For 17 crystals that contain niobium, the table gives the maximum zone-centre phonon frequency without LO shift and volume per atom, as calculated with MACE-MPA-0 in MACE 0.3.16.

| crystal | max. phonon at Γ, no LO shift (cm⁻¹) | volume per atom (Å³) |
|---|---|---|
| Nb3Ga2Fe3C2 (P-4m2) | 687 | 13.33 |
| TiTaNb2Co8 (R3m) | 337 | 12.70 |
| TiNbMo2 (Imm2) | 246 | 16.39 |
| TiNbVCo9 (P4mm) | 280 | 11.62 |
| Nb12AlAgPt2 (P2/m) | 252 | 17.66 |
| NbMoN2 (P321) | 538 | 11.13 |
| ZrNbSiO6 (P3m1) | 778 | 10.06 |
| NbAlN (P31m) | 508 | 12.17 |
| HfTiNb2N4 (P2/m) | 548 | 10.82 |
| ZrNb2H4 (I4_1/a) | 1253 | 9.85 |
| NbN (WC type) | 547 | 10.91 |
| ZrHfNbN3 (I4mm) | 494 | 11.71 |
| HfNbSi2O8 (P-4m2) | 785 | 10.10 |
| NbMo2Si6 (C222) | 408 | 13.85 |
| HfNb2SiC2 (P3m1) | 566 | 13.67 |
| Ta4NbV3C4 (Pm) | 605 | 12.88 |
| NbIr2RuO8 (Cmm2) | 688 | 11.40 |

The largest volume per atom belongs to Nb12AlAgPt2, at 17.66 Å³. The smallest belongs to ZrNb2H4, at 9.85 Å³. The volume per atom tends to be smaller where the maximum zone-centre phonon frequency without LO shift is higher. This does not hold for HfNb2SiC2 and TiNbVCo9. The maximum zone-centre phonon frequency without LO shift of HfNb2SiC2, 566 cm⁻¹, exceeds the 280 cm⁻¹ of TiNbVCo9, but the volume per atom of HfNb2SiC2 is larger: 13.67 Å³ against 11.62 Å³. Another exception follows from the values. Maximum zone-centre phonon frequency without LO shift: Nb3Ga2Fe3C2 687 cm⁻¹, NbMoN2 538 cm⁻¹. Volume per atom: Nb3Ga2Fe3C2 13.33 Å³, NbMoN2 11.13 Å³. Thus Nb3Ga2Fe3C2 has the higher maximum zone-centre phonon frequency without LO shift of the two, while its volume per atom is larger. Mean volume per atom: 10.52 Å³ for the 3 crystals that contain oxygen, 12.76 Å³ for the rest.